## Debye temperature, bulk modulus and minimum optical phonon frequency computed for a set of crystals of space group R3m

The table lists the Debye temperature, bulk modulus and minimum optical phonon frequency of 12 crystals of space group R3m, calculated with Stillinger-Weber in LAMMPS 22 Jul 2025.

<table>
<tr><th>crystal</th><th>elastic Debye temperature (K)</th><th>bulk modulus (GPa)</th><th>min. optical phonon at Γ (cm⁻¹)</th></tr>
<tr><td>Zn5Te2SeS2</td><td>308</td><td>96</td><td>42.7</td></tr>
<tr><td>Zn4CdTe2S3</td><td>310</td><td>91</td><td>41.5</td></tr>
<tr><td>Zn7Se5S2</td><td>292</td><td>74</td><td>33.0</td></tr>
<tr><td>Zn3Cd5SeS7</td><td>333</td><td>72</td><td>32.0</td></tr>
<tr><td>Zn4CdSe4S</td><td>284</td><td>67</td><td>43.7</td></tr>
<tr><td>ZnCdSe2</td><td>264</td><td>60</td><td>73.7</td></tr>
<tr><td>Zn2CdHgSe4</td><td>232</td><td>60</td><td>38.5</td></tr>
<tr><td>Cd5Se4S</td><td>268</td><td>55</td><td>42.4</td></tr>
<tr><td>Zn3Cd2Te4Se</td><td>211</td><td>50</td><td>31.8</td></tr>
<tr><td>Zn6HgTe7</td><td>192</td><td>50</td><td>21.1</td></tr>
<tr><td>Cd4HgTe4Se</td><td>186</td><td>45</td><td>27.7</td></tr>
<tr><td>Hg4Te3Se</td><td>144</td><td>44</td><td>26.5</td></tr>
</table>

A higher bulk modulus mostly goes with a higher Debye temperature in this table. Zn5Te2SeS2 has a higher bulk modulus than Zn3Cd5SeS7, 96 GPa against 72 GPa. Its Debye temperature is nevertheless lower, 308 K against 333 K. The values of bulk modulus span from 96 GPa for Zn5Te2SeS2 down to 44 GPa for Hg4Te3Se. Averaged over the 6 crystals that contain sulfur, the bulk modulus is 76 GPa. The remaining crystals average 52 GPa.